We calculated the Fermi velocity, mean nearest-neighbour distance and transverse speed of sound of 18 crystals that contain titanium with PBE, using VASP. The results are collected in the table.

| crystal | structure | mean Fermi velocity (×10⁵ m/s) | mean nearest-neighbour distance (Å) | transverse speed of sound (km/s) |
|---|---|---|---|---|
| TiAs | zinc blende | 2.67 | 2.50 | 1.048 |
| TiTaMo2 | P4/mmm | 4.37 | 2.77 | 1.804 |
| TiCo2Hg | Heusler | 2.78 | 2.63 | 2.080 |
| TiNbMo2 | Heusler | 4.76 | 2.77 | 2.226 |
| TiMo | Cmmm | 4.36 | 2.67 | 2.404 |
| TiPt3 | Cu3Au type | 2.65 | 2.79 | 2.539 |
| TiNbMo2 | C2/m | 4.48 | 2.72 | 2.564 |
| Ti2NbPt | Heusler | 2.70 | 2.75 | 2.582 |
| Ti2PtMo | Heusler | 3.44 | 2.72 | 2.931 |
| TiVC | R3m | 2.66 | 2.05 | 2.956 |
| TiWSi2 | P-6m2 | 4.43 | 2.59 | 3.203 |
| TiMoP2 | Imm2 | 2.87 | 2.47 | 4.256 |
| TiWC2 | P4/mmm | 6.93 | 2.16 | 4.591 |
| TiNbB2 | P4/mmm | 6.66 | 2.28 | 4.688 |
| TiTaC2 | P4/mmm | 6.84 | 2.20 | 4.717 |
| TiAlC2 | R-3m | 4.61 | 2.15 | 4.788 |
| TiVC2 | P4/mmm | 4.26 | 2.11 | 6.139 |
| Ti2CN | P4/mmm | 5.91 | 2.14 | 6.237 |

- Ti2CN came out with the highest transverse speed of sound, 6.237 km/s, while TiAs had the lowest transverse speed of sound, 1.048 km/s.
- The transverse speed of sound and the mean nearest-neighbour distance mostly moved in opposite directions: where the transverse speed of sound was higher, the mean nearest-neighbour distance was usually smaller.
- An exception to this was found in Ti2NbPt compared with TiAs: 2.582 km/s against 1.048 km/s for the transverse speed of sound, which is higher for Ti2NbPt, but 2.75 Å against 2.50 Å for the mean nearest-neighbour distance, which is larger for Ti2NbPt.
- We split the table into the 6 crystals that contain carbon and the rest. Their mean transverse speeds of sound were 4.905 km/s and 2.694 km/s.